Table of density of states near the Fermi level and work function for a set of films with (001) faces

The table below lists the density of states near the Fermi level and work function of 10 films with (001) faces, as calculated with r2SCAN in the unnamed code.

```
crystal	crystal structure	film	DOS within 0.2 eV of the Fermi level (states/eV per atom)	work function (eV)
RuO2(001)	rutile	10.8 Å	0.42	4.38
Nb2W(001)	I4/mmm	9.7 Å	1.20	3.85
CoNiSiGe(001)	–	9 Å, Co at the surface	0.42	4.54
Zr2Cu(001)	I4/mmm	16.6 Å	1.27	3.79
Ta8Au(001)	I4/mmm	3.4 Å	1.22	3.88
Nb2Mo3(001)	C2/m	13.7 Å	0.74	3.75
HfVN2(001)	Pmmn	10.2 Å	0.47	3.76
YGe3(001)	Cmcm	5.8 Å	0.56	4.10
MgCu4P2(001)	P4_2/mnm	3.7 Å	0.17	4.16
NiSi(001)	Pnma	8.4 Å	0.42	4.47
```

Of the crystals in the table, CoNiSiGe(001) has the largest work function, at 4.54 eV, and Nb2Mo3(001) the smallest, at 3.75 eV. Crystals with a larger work function tend to have a lower density of states near the Fermi level, although the relation is not strict. Ta8Au(001) and HfVN2(001) form an exception: the larger work function belongs to Ta8Au(001) (3.88 eV, compared with 3.76 eV), whereas its density of states near the Fermi level (1.22 states/eV per atom) is higher than that of HfVN2(001) (0.47 states/eV per atom). The tendency is not followed by CoNiSiGe(001) and MgCu4P2(001) either. For CoNiSiGe(001) the work function is 4.54 eV and for MgCu4P2(001) it is 4.16 eV, so that CoNiSiGe(001) has the larger work function. Its density of states near the Fermi level, however, is higher: 0.42 states/eV per atom for CoNiSiGe(001) against 0.17 states/eV per atom for MgCu4P2(001). An almost identical work function, 3.79 eV for Zr2Cu(001) and 3.76 eV for HfVN2(001), does not lead to a similar density of states near the Fermi level. The values are 1.27 states/eV per atom and 0.47 states/eV per atom.